# Calculated minimum optical phonon frequency and mean nearest-neighbour distance of crystals of the Cu3Au type

The minimum optical phonon frequency and mean nearest-neighbour distance reported here for 9 crystals of the Cu3Au type are calculated values. I obtained them with PBEsol, as implemented in VASP 6.6.1, and list them in the table.

| crystal | min. optical phonon at Γ (cm⁻¹) | mean nearest-neighbour distance (Å) |
|---|---|---|
| BaPb3 | -33.88 | 3.5502 |
| NaBi3 | 42.14 | 3.4545 |
| MgIn3 | 65.79 | 3.2304 |
| Cd3Pd | 97.89 | 2.9488 |
| Ti3In | 160.93 | 2.9040 |
| Zn3In | 52.30 | 2.8803 |
| TiAl3 | 262.19 | 2.7924 |
| Fe3Pd | 148.03 | 2.5917 |
| Ni3P | 139.70 | 2.4397 |

In this set, the minimum optical phonon frequency is highest for TiAl3 and lowest for BaPb3, at 262.19 cm⁻¹ and -33.88 cm⁻¹ respectively. On the whole, the minimum optical phonon frequency falls as the mean nearest-neighbour distance rises: where the mean nearest-neighbour distance is larger, the minimum optical phonon frequency is mostly lower. I find a departure from this tendency in Cd3Pd and Zn3In. The mean nearest-neighbour distance is 2.9488 Å for Cd3Pd and 2.8803 Å for Zn3In, so it is larger for Cd3Pd, yet the minimum optical phonon frequency of Cd3Pd, 97.89 cm⁻¹, is higher than the 52.30 cm⁻¹ of Zn3In. Some of the phonon frequencies in the table are negative. These denote imaginary frequencies, and they show that the corresponding structure is not stable in this form.